Listed here are 14 selenium vacancies in crystals that contain selenium together with their maximum shift of a host atom, outward shift of the neighbours and gap between filled and empty levels, which were computed with PBE+D3(BJ) using VASP 6.6.1.

| crystal | crystal structure | defect | max. shift of a host atom (Å) | mean outward shift of neighbours (Å) | gap between filled and empty levels (eV) |
|---|---|---|---|---|---|
| In4TeSeS2 | P3m1 | Se vacancy (site 2 of 2), cell of 47 atoms | 0.40 | -0.40 | 0.236 |
| Sb4Se3S3 | Pm | Se vacancy (site 6 of 6), cell of 39 atoms | 0.27 | -0.26 | 0.394 |
| Sb4Te3Se3 | Pm | Se vacancy (site 5 of 6), cell of 39 atoms | 0.27 | -0.21 | 0.201 |
| Bi4Se3 | R-3m | Se vacancy (3-fold site), +0.8% biaxial strain in the (0001) plane, cell of 27 atoms | 0.18 | -0.17 | 0.071 |
| ZnPbTeSe | R3m | Se vacancy, cell of 27 atoms | 1.50 | -0.54 | 0.332 |
| Sc2Sb4Te3Se6 | Cm | Se vacancy (site 5 of 6), cell of 29 atoms | 0.71 | -0.09 | 0.254 |
| Ga4TeSeS2 | P3m1 | Se vacancy, cell of 31 atoms | 0.20 | -0.19 | 0.000 |
| Ga3InSeS3 | P3m1 | Se vacancy, cell of 31 atoms | 0.22 | -0.21 | 0.402 |
| WSeS | P-3m1 | Se vacancy (site 2 of 2), cell of 35 atoms | 0.09 | -0.08 | 0.838 |
| Mo4Se3S5 | P3m1 | Se vacancy (site 2 of 3), cell of 35 atoms | 0.03 | -0.03 | 0.000 |
| InSe | P6_3/mmc | Se vacancy, cell of 31 atoms | 0.27 | -0.27 | 0.385 |
| SnSe2 | CdI2 type | Se vacancy, −1% biaxial strain in the (0001) plane, cell of 26 atoms | 0.23 | 0.22 | 0.000 |
| MoSeS | P3m1 | Se vacancy (site 1 of 4), cell of 35 atoms | 0.04 | -0.03 | 0.205 |
| Se | P3_221 | Se vacancy, cell of 26 atoms | 0.26 | -0.23 | 0.000 |

- Of all the crystals in the table, the Se vacancy in ZnPbTeSe shows the largest maximum shift of a host atom (1.50 Å) and the Se vacancy in Mo4Se3S5 the smallest (0.03 Å).
- The outward shift of the neighbours and the maximum shift of a host atom tend to move in opposite directions: where the outward shift of the neighbours is larger, the maximum shift of a host atom is mostly smaller.
- The tendency does not hold for every pair. The Se vacancy in Sc2Sb4Te3Se6 has the larger outward shift of the neighbours (-0.09 Å against -0.23 Å for the Se vacancy in Se), yet its maximum shift of a host atom of 0.71 Å is larger than that of the Se vacancy in Se, at 0.26 Å.
- The Se vacancy in SnSe2 and the Se vacancy in Bi4Se3 likewise depart from the tendency, since the Se vacancy in SnSe2 has the larger outward shift of the neighbours (0.22 Å versus -0.17 Å) while its maximum shift of a host atom of 0.23 Å is larger than the 0.18 Å found for the Se vacancy in Bi4Se3.
- The 5 crystals that contain tellurium have a mean maximum shift of a host atom of 0.62 Å, while the remaining ones average 0.18 Å.